### Calculated band gaps of crystals that contain aluminium

For 15 crystals that contain aluminium, the table gives the band gaps as HSE06 calculations in the unnamed code yield them. The crystal structures rest on a relaxation with LDA, carried out before the present calculations. Unlike the other columns, the mean atomic mass needs no calculation, since the formula fixes it.

| crystal | mean atomic mass (u) | band gap (eV) |
|---|---|---|
| Al3Ga4InSb8 (R3m) | 90.5 | 1.009 |
| Sc3AlN4 (Cmmm) | 27.2 | 1.258 |
| AlGa3SbP3 (Pmm2) | 56.4 | 1.465 |
| Al2InP3 (P3m1) | 43.6 | 1.893 |
| Al4C3 (R-3m) | 20.6 | 2.172 |
| YAl3N4 (Pm-3m) | 28.2 | 2.954 |
| ScAl2BiO6 (P4/mmm) | 40.4 | 3.440 |
| LaScAl2O6 (P4/mmm) | 33.4 | 3.491 |
| LuAl2BiO6 (P4/mmm) | 53.4 | 3.978 |
| ScAlGaInO6 (Cm) | 35.2 | 4.272 |
| LaAl2BiO6 (P4/mmm) | 49.8 | 4.456 |
| LaYAl2O6 (P4/mmm) | 37.8 | 4.652 |
| LaAlO3 (cubic perovskite) | 42.8 | 4.928 |
| TaAlO4 (Pc) | 45.3 | 4.929 |
| ScAl2GaO6 (R3) | 26.5 | 6.661 |

Knowing the band gap of a crystal here tells little about its mean atomic mass.